Using PBE+D3(BJ) in GPAW, we calculated the volume per atom and density of 9 crystals that contain oxygen, and the results are collected in the table below. The mean atomic mass is given by the formula of each crystal, not by the calculations.

```json
[
  {"crystal": "CuSn2O3 (Cmm2)", "mean atomic mass (u)": 58.16, "volume per atom (Å³)": 16.53, "density (g/cm³)": 5.8},
  {"crystal": "In2O (Pn-3m)", "mean atomic mass (u)": 81.88, "volume per atom (Å³)": 21.56, "density (g/cm³)": 6.3},
  {"crystal": "Nb2O5 (C2/c)", "mean atomic mass (u)": 37.97, "volume per atom (Å³)": 12.03, "density (g/cm³)": 5.2},
  {"crystal": "LiO (P6_3/mmc)", "mean atomic mass (u)": 11.47, "volume per atom (Å³)": 8.09, "density (g/cm³)": 2.4},
  {"crystal": "AlInO3 (R3m)", "mean atomic mass (u)": 37.96, "volume per atom (Å³)": 11.06, "density (g/cm³)": 5.7},
  {"crystal": "ZnCdO2 (R3m)", "mean atomic mass (u)": 52.45, "volume per atom (Å³)": 14.11, "density (g/cm³)": 6.2},
  {"crystal": "GeO2 (P4_12_12)", "mean atomic mass (u)": 34.88, "volume per atom (Å³)": 14.65, "density (g/cm³)": 4.0},
  {"crystal": "ZnSn3O4 (P4mm)", "mean atomic mass (u)": 60.69, "volume per atom (Å³)": 17.03, "density (g/cm³)": 5.9},
  {"crystal": "MgSnO2 (P4mm)", "mean atomic mass (u)": 43.75, "volume per atom (Å³)": 17.05, "density (g/cm³)": 4.3}
]
```

For volume per atom, In2O sits at the upper end of the table with 21.56 Å³ and LiO at the lower end with 8.09 Å³. A higher mean atomic mass tends to go with a larger volume per atom in this table. The trend is not without exceptions. The mean atomic mass of CuSn2O3 is higher than that of MgSnO2, 58.16 u compared with 43.75 u, but the volume per atom of CuSn2O3 is smaller: 16.53 Å³ against 17.05 Å³.